The table below collects the maximum gap near the Fermi level and outward shift of the neighbours of 13 point defects in crystals that contain sulfur, all of which were calculated at the PBEsol level with the unnamed plane-wave code.

| crystal | crystal structure | defect | max. gap near the Fermi level (eV) | mean outward shift of neighbours (Å) |
|---|---|---|---|---|
| SiS | – | S-on-Si antisite, sheet, cell of 48 atoms | 0.26 | 0.28 |
| CaLa2S4 | I-42d | Ca vacancy, cell of 27 atoms | 1.32 | 0.19 |
| PbSb2S3O3 | Cm | Pb-on-Sb antisite, cell of 27 atoms | 1.33 | 0.18 |
| ThSO | P4/nmm | O vacancy, cell of 23 atoms | 0.69 | 0.06 |
| Mg2SnS3 | Immm | Sn vacancy, cell of 29 atoms | 1.06 | 0.04 |
| W4S3O5 | – | S vacancy (site 1 of 2), sheet, cell of 35 atoms | 0.86 | 0.00 |
| Zn3Hg2S5 | R3m | S vacancy (site 4 of 5), cell of 29 atoms | 0.40 | −0.10 |
| CdHgSeS | Pmm2 | S-on-Hg antisite, cell of 32 atoms | 0.20 | −0.11 |
| ZrPtSn2Se4S4 | – | Sn vacancy, sheet, cell of 35 atoms | 0.58 | −0.18 |
| Zn3Be2SeS4 | R3m | S vacancy (site 4 of 4), cell of 39 atoms | 0.79 | −0.25 |
| InS | – | S vacancy, sheet, cell of 35 atoms | 1.07 | −0.25 |
| MgZn3Se2S2 | P3m1 | S vacancy (next to 3 Mg and 1 Zn), cell of 31 atoms | 1.39 | −0.26 |
| Zn2Cd2SeS3 | P3m1 | Se vacancy (next to 4 Cd), cell of 47 atoms | 1.13 | −0.56 |

At one end of the range of outward shifts of the neighbours stands the S-on-Si antisite in SiS with 0.28 Å, at the other the Se vacancy in Zn2Cd2SeS3 with −0.56 Å. The outward shifts of the neighbours do not follow the maximum gaps near the Fermi level in any recognisable way across these crystals. For the 5 crystals that contain selenium, the mean outward shift of the neighbours comes to −0.27 Å, and for the remaining crystals to 0.05 Å.